Density of states near the Fermi level, mean nearest-neighbour distance and work function of films that contain nickel

This table holds 9 films that contain nickel. For each one it gives the density of states near the Fermi level, mean nearest-neighbour distance and work function, as calculated with PBE in VASP 6.6.1.

```
crystal         crystal structure    film  DOS within 0.2 eV of the Fermi level (states/eV per atom)  mean nearest-neighbour distance (Å)  work function (eV)
NiRu(101)                  P4/mmm  12.7 Å                                                      1.556                               2.5344                 5.1
TaNi3(100)                   Pmmn  10.6 Å                                                      0.597                               2.5163                 4.8
Ni2Ge(10-10)             P6_3/mmc   7.0 Å                                                      0.783                               2.3747                 4.7
NiPdSiGe(100)              Pmn2_1   3.5 Å                                                      0.513                               2.2744                 4.6
NiPdGe(010)                  Amm2  16.6 Å                                                      0.360                               2.4075                 4.6
NiSi2(111)               fluorite   6.3 Å                                                      0.465                               2.3276                 4.6
NiAuSn2(10-10)              P-3m1  10.8 Å                                                      0.609                               2.6320                 4.3
AlNiCu(010)                  Imm2   8.3 Å                                                      0.509                               2.4622                 4.3
Fe4CoNi2(0001)               R-3m  11.5 Å                                                      0.961                               2.3705                 3.9
```

Knowing the mean nearest-neighbour distance of a crystal here does not tell us much about its work function.